### Outward shift of the neighbours and defect formation energy calculated for point defects in crystals that contain magnesium

Listed below are 10 point defects in crystals that contain magnesium together with their outward shift of the neighbours and defect formation energy. Each value comes from a calculation with MACE-MPA-0 in MACE 0.3.16.

```
crystal,crystal structure,defect,mean outward shift of neighbours (Å),defect formation energy (eV)
Mg2AsI,R3m,"Mg vacancy (4-fold site), cell of 27 atoms",0.30,0.7
Mg2SiGeO6,R3,"Ge-on-Mg antisite (site 2 of 2), cell of 40 atoms",0.10,5.4
Mg2ZnO3,Immm,"Zn-on-Mg antisite, +1.5% biaxial strain in the (001) plane, cell of 30 atoms",0.03,2.8
Mg5ZnO6,Cm,"O vacancy (site 2 of 6), cell of 35 atoms",0.00,6.8
MgAl2,cubic Laves,"Mg vacancy, cell of 47 atoms",-0.02,1.0
MgZn4CdO6,P3m1,"Mg-on-Zn antisite (site 4 of 4), cell of 36 atoms",-0.02,-2.4
MgZn3O4,Amm2,"Mg-on-Zn antisite (site 1 of 2), cell of 32 atoms",-0.02,-2.4
Mg14HfSn,Amm2,"Mg vacancy (site 5 of 7), cell of 31 atoms",-0.02,0.9
YMgAg,P-62m,"Ag-on-Y antisite, cell of 27 atoms",-0.07,1.0
Mg2Zn3S5,R3m,"S vacancy (site 1 of 5), cell of 29 atoms",-0.20,3.9
```

Of the crystals in the table, the Mg vacancy in Mg2AsI has the largest outward shift of the neighbours, at 0.30 Å, and the S vacancy in Mg2Zn3S5 has the smallest, at -0.20 Å. In this table, the outward shift of the neighbours and the defect formation energy show no clear relation to each other.